What follows are the calculated formation energy, volume per atom and band gap of 8 crystals of space group I-4m2. The method was vdW-DF-C09, and the program was SIESTA 5.4.2.

| crystal | formation energy (eV/atom) | volume per atom (Å³) | band gap (eV) |
|---|---|---|---|
| TiWO4 | −2.67 | 10.806 | 0.0 |
| NbCrO4 | −2.49 | 11.831 | 0.0 |
| NbMnO4 | −2.36 | 11.919 | 0.0 |
| InSi2SbO8 | −2.02 | 11.071 | 0.6 |
| Lu2VAsS8 | −1.13 | 23.196 | 0.4 |
| Cd3TeSe2 | −0.44 | 30.452 | 0.5 |
| PbBiSbTe4 | −0.08 | 35.362 | 0.0 |
| GeBiSbTe4 | −0.02 | 32.554 | 0.0 |

Look down the table, and a pattern appears. A larger volume per atom generally goes with a higher formation energy. NbCrO4 and InSi2SbO8 break the pattern. The volume per atom of NbCrO4, 11.831 Å³, is larger than the 11.071 Å³ of InSi2SbO8. Even so, its formation energy is lower: −2.49 eV/atom against −2.02 eV/atom. Of all the crystals here, GeBiSbTe4 has the highest formation energy, at −0.02 eV/atom. TiWO4 has the lowest, at −2.67 eV/atom.